This table collects calculated transverse speed of sound, volume per atom, elastic constant C11 and elastic constant C12 for 11 crystals of space group Pm-3m, obtained with MACE-MPA-0 in MACE.

| crystal | transverse speed of sound (km/s) | volume per atom (Å³) | C11 (GPa) | C12 (GPa) |
|---|---|---|---|---|
| Ba3PbO | 1.804 | 33.890 | 61.13 | 21.3 |
| SbO | 2.053 | 17.035 | 181.03 | 90.1 |
| Sr3PbO | 2.414 | 27.957 | 81.30 | 26.3 |
| Sr4SeS3 | 2.855 | 28.738 | 100.92 | 18.1 |
| Hf3CrN4 | 2.988 | 11.147 | 418.66 | 155.8 |
| MgCo3C | 3.468 | 10.724 | 301.45 | 99.4 |
| Sr3NiO4 | 3.499 | 15.873 | 179.95 | 39.8 |
| Sc3InO | 3.513 | 17.956 | 153.54 | 62.6 |
| Ca3CO | 3.657 | 19.297 | 101.88 | 15.9 |
| Sc3SnB | 3.737 | 19.960 | 161.59 | 25.7 |
| Zr4CN3 | 4.726 | 12.378 | 498.39 | 119.8 |

The volume per atom generally runs against the elastic constant C11: a higher elastic constant C11 mostly comes with a smaller volume per atom. Compare Zr4CN3 and MgCo3C: the elastic constant C11 is 498.39 GPa for Zr4CN3 and 301.45 GPa for MgCo3C, yet the volume per atom of Zr4CN3, 12.378 Å³, is larger than that of MgCo3C, 10.724 Å³. With 100.92 GPa and 101.88 GPa, the elastic constant C11 of Sr4SeS3 and Ca3CO is almost equal. Their volume per atom differs clearly, 28.738 Å³ for Sr4SeS3 and 19.297 Å³ for Ca3CO. The largest volume per atom in the table belongs to Ba3PbO (33.890 Å³), the smallest to MgCo3C (10.724 Å³).